The table lists the formation energy, mean nearest-neighbour distance and density of 11 crystals that contain iodine, calculated with PET-OMAD-S in UPET 0.3.1. The mean atomic mass follows from the formula alone and does not come from the calculations.

```
crystal               formation energy (eV/atom)  mean nearest-neighbour distance (Å)  density (g/cm³)  mean atomic mass (u)
Zn2AsI (P-6m2)                             -0.14                               2.6944              6.3                    83
PtI2 (P2_1/c)                              -0.26                               2.6090              7.9                   150
TlPI4 (Cmmm)                               -0.30                               2.8498              5.3                   124
Mg2AsI (R3m)                               -0.63                               2.6088              3.3                    63
Tl3I2Br (P4/mmm)                           -0.75                               3.4965              7.8                   158
Cs2AgBiI6 (Fm-3m)                          -1.00                               3.1907              5.3                   134
CsHgIBr2 (P4/mmm)                          -1.05                               3.0502              5.7                   124
CsRbGeI3Br3 (C2)                           -1.08                               2.8748              4.6                   101
CsSnIBrCl (P4/mmm)                         -1.26                               3.0978              4.2                    99
CsNaICl (P4/mmm)                           -1.55                               3.2213              3.1                    80
Cs3Rb2I3Br2 (I4/mmm)                       -1.72                               3.5884              3.7                   111
```

The highest formation energy in the table belongs to Zn2AsI, at -0.14 eV/atom, and the lowest formation energy to Cs3Rb2I3Br2, at -1.72 eV/atom. In most cases, the crystals with the larger mean nearest-neighbour distance have the lower formation energy. The tendency does not hold for Tl3I2Br and CsRbGeI3Br3. Although Tl3I2Br has a larger mean nearest-neighbour distance, 3.4965 Å compared with 2.8748 Å, its formation energy of -0.75 eV/atom is higher than the -1.08 eV/atom of CsRbGeI3Br3. Averaged over the 6 crystals that contain caesium, the formation energy is -1.28 eV/atom, against -0.42 eV/atom for the rest.